**Sheets that contain oxygen: in-plane Young's modulus and effective electron mass**

The values below are calculated, not measured. They give the in-plane Young's modulus and effective electron mass of 8 sheets that contain oxygen, from PBEsol runs in VASP 6.6.1.

| crystal | in-plane Young's modulus (N/m) | electron mass (mₑ) |
|---|---|---|
| WO2 | 244.3 | 0.4 |
| TiGeO3 | 116.1 | 3.0 |
| MgTiO3 | 104.1 | 1.8 |
| Na2O | 37.9 | 0.6 |
| Tl2O | 30.2 | 0.1 |
| GeO | 28.9 | 0.4 |
| Rb2O | 15.2 | 0.5 |
| Cs2O | 13.9 | 0.6 |

Of all crystals here, TiGeO3 has the largest effective electron mass. Its value is 3.0 mₑ. The smallest effective electron mass belongs to Tl2O, with 0.1 mₑ. The in-plane Young's modulus does not follow the effective electron mass in any clear way here.